# Results for crystals of space group Fd-3m: maximum atomic spin moment and volume per atom

Calculated maximum atomic spin moment and volume per atom for 7 crystals of space group Fd-3m are given in the table. The calculations used PBE as implemented in VASP. The mean atomic mass follows from the formula alone and was not calculated.

| crystal | mean atomic mass (u) | max. spin moment of an atom (μB) | volume per atom (Å³) |
|---|---|---|---|
| Co4Ni2W6C | 113 | 0.00 | 12.43 |
| Ni2Mo3P | 73 | 0.00 | 13.05 |
| Mn6Mo6C | 71 | 0.69 | 12.69 |
| Zr3Fe3C | 65 | 2.12 | 15.10 |
| Nb3Cr2FeB | 64 | 0.74 | 14.00 |
| Fe4Ni2C | 50 | 2.70 | 10.54 |
| Ti4Fe2B | 45 | 1.33 | 13.77 |

The mean atomic mass and the maximum atomic spin moment broadly move in opposite directions. Crystals with a higher mean atomic mass mostly have a smaller maximum atomic spin moment. Compare Zr3Fe3C with Nb3Cr2FeB. The mean atomic mass is 65 u for Zr3Fe3C and 64 u for Nb3Cr2FeB, so it is higher for Zr3Fe3C, yet the maximum atomic spin moment of Zr3Fe3C, 2.12 μB, is larger than the 0.74 μB of Nb3Cr2FeB.